Crystals that contain iron and their maximum atomic spin moment, volume per atom and formation energy

I ran 8 crystals that contain iron through VASP at the LDA level. The table gives their maximum atomic spin moment, volume per atom and formation energy. The mean atomic mass isn't a calculated result. It follows from the formula.

```
crystal    structure  max. spin moment of an atom (μB)  volume per atom (Å³)  mean atomic mass (u)  formation energy (eV/atom)
VFeO4           Cmmm                               1.2                   8.9                 28.46                      -2.235
Sr3Fe2O6      I4/mmm                               2.8                  12.6                 42.78                      -2.505
TiNbFe4       P6_3mc                               0.4                  11.7                 60.69                      -0.373
NdFeAsO       P4/nmm                               2.8                  14.9                 72.75                      -1.973
Fe3CoNiPt       P4mm                               2.7                  11.5                 80.04                       0.064
FePd          P4/mmm                               2.7                  12.7                 81.13                       0.026
Fe5Co3Pt2     P4/mmm                               2.6                  11.6                 84.62                      -0.009
HfTa2Fe       P4/mmm                               0.5                  16.1                149.06                      -0.069
```

Maximum atomic spin moment and volume per atom don't seem related here. Neither one tells you much about the other.